### Crystals of two elements and their computed band gaps

We calculated band gaps for 7 crystals of two elements. The method was rMS-RPBEl, and the program was VASP. Before these calculations, the structures had been relaxed with HSE06+D3. The mean atomic mass comes directly from the formula, not from the calculations.

| crystal | band gap (eV) | mean atomic mass (u) |
|---|---|---|
| SiS2 (CdI2 type) | 1.782 | 30.7 |
| SnSe2 (CdI2 type) | 0.930 | 92.2 |
| Te2C (Pbcn) | 1.171 | 89.1 |
| HgS (P3_221) | 1.951 | 116.3 |
| Se2C (Pbcn) | 2.535 | 56.7 |
| CO2 (Pbcn) | 7.464 | 14.7 |
| CS2 (Pbcn) | 3.413 | 25.4 |

CO2 has the largest band gap in the table, at 7.464 eV. SnSe2 has the smallest, at 0.930 eV. On the whole, the band gap drops as the mean atomic mass rises. HgS and Te2C go against the tendency. The mean atomic mass is higher for HgS, at 116.3 u against 89.1 u. Its band gap is still larger, at 1.951 eV against 1.171 eV. The mean band gap is 3.646 eV among the 4 crystals that contain carbon. It is 1.554 eV among the others.